We calculated the electron affinity, minimum direct gap and ionisation energy of 13 films that contain selenium with PBEsol+D3(BJ) in GPAW. The results are collected in the table below. Before these calculations, the structures had been relaxed with PBEsol, which is a different method.

| crystal | crystal structure | film | electron affinity (eV) | minimum direct gap (eV) | ionisation energy (eV) |
|---|---|---|---|---|---|
| InAgSe2(100) | P4/nmm | 7.9 Å | 4.5 | 0.35 | 4.647 |
| InCuSe2(110) | I-42d | 8.2 Å | 4.4 | 0.66 | 5.049 |
| ZnBe3Cd2Te3Se3(10-10) | P31m | 18.3 Å | 3.8 | 1.58 | 5.368 |
| LiInSe2(110) | I-42d | 6.3 Å | 3.7 | 1.81 | 5.555 |
| Be3Te2Se(110) | – | 12 Å, Se at the surface | 2.5 | 2.68 | 5.229 |
| MgZn2SeS2(11-20) | P3m1 | 3.9 Å | 3.2 | 3.01 | 6.186 |
| TlAgSe2(11-20) | R3m | 4.3 Å | 4.5 | 1.03 | 5.536 |
| SnSeS(110) | – | 8 Å, S at the surface | 5.1 | 0.69 | 5.815 |
| ZnCd2SeS2(010) | Imm2 | 6.1 Å | 3.9 | 1.68 | 5.567 |
| InSe(001) | Pnnm | 10.3 Å | 4.8 | 0.64 | 5.357 |
| ZnCdSeS(11-20) | R3m | 8.1 Å | 4.1 | 1.75 | 5.878 |
| Sn3TeSe3S2(110) | – | 8 Å, Te at the surface | 5.0 | 0.41 | 5.386 |
| MgCdSe2(010) | Pmn2_1 | 8.5 Å | 4.1 | 2.12 | 6.223 |

Crystals with a larger electron affinity mostly have a smaller minimum direct gap. This is a tendency, not a strict rule. SnSeS(110) and InAgSe2(100) do not follow this tendency. SnSeS(110) has the larger electron affinity (5.1 eV against 4.5 eV), but its minimum direct gap is larger (0.69 eV against 0.35 eV). The 4 crystals that contain zinc have a mean minimum direct gap of 2.00 eV. The mean for the other crystals is 1.15 eV.